**Calculated maximum atomic spin moment and outward shift of the neighbours of point defects in crystals that contain chromium**

I ran PBE calculations in VASP for 13 point defects in crystals that contain chromium, and the table below gives the maximum atomic spin moment and outward shift of the neighbours that came out of them.

| crystal | crystal structure | defect | max. spin moment of an atom (μB) | mean outward shift of neighbours (Å) |
|---|---|---|---|---|
| LaCr2BO6 | R32 | La vacancy, cell of 39 atoms | 2.8 | −0.383 |
| ZnCr2O4 | I4_1/amd | O vacancy, cell of 27 atoms | 2.8 | −0.123 |
| ZrHfCrN3 | P3m1 | Cr-on-Zr antisite, cell of 24 atoms | 2.6 | −0.071 |
| CrAuS2 | R-3m | Au vacancy, cell of 27 atoms | 2.8 | −0.064 |
| NbCrN | P4/nmm | Cr-on-Nb antisite, cell of 24 atoms | 2.1 | −0.052 |
| ZnCr2Se4 | spinel | Zn vacancy, cell of 27 atoms | 2.9 | −0.045 |
| TiCrCo4 | F-43m | Co-on-Ti antisite, cell of 24 atoms | 2.6 | −0.033 |
| Cr2W2CN | P4mm | Cr-on-W antisite (next to 1 C and 4 N), cell of 24 atoms | 2.1 | −0.028 |
| MnCr2O4 | spinel | Cr-on-Mn antisite, cell of 28 atoms | 4.2 | −0.017 |
| TaCrO4 | Cmmm | Cr-on-Ta antisite, −3% biaxial strain in the (001) plane, cell of 24 atoms | 2.6 | −0.006 |
| LiCrO2 | C2/m | O vacancy, cell of 31 atoms | 2.8 | 0.039 |
| Sr2VCrO6 | Fm-3m | Cr vacancy, cell of 39 atoms | 1.8 | 0.185 |
| Cr2FeS4 | spinel | S vacancy, cell of 27 atoms | 3.0 | 0.204 |

Of all the crystals in the table, the S vacancy in Cr2FeS4 has the largest outward shift of the neighbours, at 0.204 Å, while the La vacancy in LaCr2BO6 has the smallest, at −0.383 Å. In this set of crystals, knowing the outward shift of the neighbours tells you little about the maximum atomic spin moment.